The table summarizes PBEsol results from VASP for the density, mean nearest-neighbour distance, static permittivity and electronic permittivity of 6 crystals of three elements.

<table>
<tr><th>crystal</th><th>density (g/cm³)</th><th>mean nearest-neighbour distance (Å)</th><th>static relative permittivity</th><th>electronic relative permittivity</th></tr>
<tr><td>In2MoO6 (P-31m)</td><td>6.579</td><td>1.98</td><td>41</td><td>7.041</td></tr>
<tr><td>NbAlO4 (P2/c)</td><td>5.082</td><td>1.89</td><td>23</td><td>5.046</td></tr>
<tr><td>YAlN2 (R3m)</td><td>4.252</td><td>1.99</td><td>12</td><td>6.548</td></tr>
<tr><td>Rb2NiF6 (Fm-3m)</td><td>3.859</td><td>2.05</td><td>5</td><td>2.357</td></tr>
<tr><td>ZnBeS2 (I-42d)</td><td>3.485</td><td>2.16</td><td>8</td><td>5.768</td></tr>
<tr><td>Ca2AsBr (P3m1)</td><td>3.168</td><td>2.88</td><td>10</td><td>5.315</td></tr>
</table>

Broadly, crystals with a larger mean nearest-neighbour distance tend to have a lower density. In2MoO6 does not fit this tendency: its mean nearest-neighbour distance is larger than that of NbAlO4 (1.98 Å against 1.89 Å), yet its density is higher (6.579 g/cm³ against 5.082 g/cm³). Of all entries, In2MoO6 shows the highest density, 6.579 g/cm³, and Ca2AsBr the lowest, 3.168 g/cm³. The mean nearest-neighbour distance of In2MoO6, 1.98 Å, is close to that of YAlN2, 1.99 Å. Their density values, however, are clearly apart (6.579 g/cm³ for In2MoO6 and 4.252 g/cm³ for YAlN2).